**Calculated band gaps of crystals that contain oxygen**

For 8 crystals that contain oxygen, the band gaps listed here were calculated with revTPSS, using VASP. Prior to the calculations, PBEsol was used to relax the crystal structures. Only the mean atomic mass was not calculated, since it follows directly from the formula.

| crystal | mean atomic mass (u) | band gap (eV) |
|---|---|---|
| BaSrPrSbO6 (F-43m) | 58.4 | 0.0 |
| WMoSO9 (P2/m) | 38.0 | 0.0 |
| Sr2CoWO6 (Fm-3m) | 51.4 | 0.0 |
| ScGaCu2O4 (P-3m1) | 38.2 | 1.0 |
| SnO2 (rutile) | 50.2 | 1.1 |
| TaNbP2O8 (Pm) | 38.6 | 1.8 |
| HfSnO4 (P-4m2) | 60.2 | 2.0 |
| ZrHfTi2O8 (Pmm2) | 41.1 | 2.2 |

Similar in mean atomic mass (38.0 u and 38.2 u), the crystals WMoSO9 and ScGaCu2O4 nonetheless differ markedly in band gap, at 0.0 eV and 1.0 eV. In this table the mean atomic mass and the band gap show no clear relation.

Not all of these crystals are necessarily makeable, and calculations of this kind do not settle the question. Some exist only on paper.